Table: maximum atomic spin moment and gap between filled and empty levels for point defects in crystals that contain boron

We look at 10 point defects in crystals that contain boron in this table. The columns hold the maximum atomic spin moment and gap between filled and empty levels. Every value was calculated with GPAW 26.7.0 using HSE06@PBE. All structures had already been relaxed with r2SCAN. The calculations here used those structures.

| crystal | crystal structure | defect | max. spin moment of an atom (μB) | gap between filled and empty levels (eV) |
|---|---|---|---|---|
| InBO3 | R-3c | B vacancy, cell of 39 atoms | 0.5 | 1.71 |
| RbMgBO3 | P6_3/mmc | Ge-doped, cell of 36 atoms | 0.2 | 2.09 |
| B6PN5 | R3 | B-on-P antisite, cell of 48 atoms | 0.2 | 1.34 |
| RbNa2BO3 | Pmmn | Si-doped, cell of 28 atoms | 0.2 | 1.95 |
| B2PN | P3m1 | P vacancy, cell of 35 atoms | 0.1 | 1.60 |
| BPO4 | I-4 | 12.5% Zn | 0.1 | 0.86 |
| InBF4 | Pnma | F vacancy (site 1 of 3), cell of 23 atoms | 0.1 | 1.62 |
| AlGaB2N4 | Amm2 | N vacancy (next to 2 Al and 2 B), cell of 31 atoms | 0.1 | 1.20 |
| B12AsP | R3m | B vacancy (site 3 of 4), cell of 55 atoms | 0.1 | 0.92 |
| AlBN2 | Pmc2_1 | N vacancy (next to 2 Al and 2 B), cell of 63 atoms | 0.0 | 1.18 |

In this set, Ge-doped RbMgBO3 has the largest gap between filled and empty levels: 2.09 eV. BPO4 with 12.5% Zn lies at the other end, with 0.86 eV. Now compare gap between filled and empty levels and maximum atomic spin moment. Crystals with a larger gap between filled and empty levels mostly have a larger maximum atomic spin moment as well. This is a tendency, not a strict rule. Not every pair follows the trend. For Ge-doped RbMgBO3 the gap between filled and empty levels is 2.09 eV and the maximum atomic spin moment is 0.2 μB. For the B vacancy in InBO3 they are 1.71 eV and 0.5 μB. So Ge-doped RbMgBO3 has the larger gap between filled and empty levels, but its maximum atomic spin moment is smaller. We see the same kind of exception for the F vacancy in InBF4 and the B-on-P antisite in B6PN5. The gap between filled and empty levels is larger for the F vacancy in InBF4 (1.62 eV) than for the B-on-P antisite in B6PN5 (1.34 eV). The maximum atomic spin moment does not follow. It is smaller for the F vacancy in InBF4 (0.1 μB) than for the B-on-P antisite in B6PN5 (0.2 μB). The mean gap between filled and empty levels is 1.18 eV for the 4 crystals that contain phosphorus. It is 1.62 eV for the others in the table.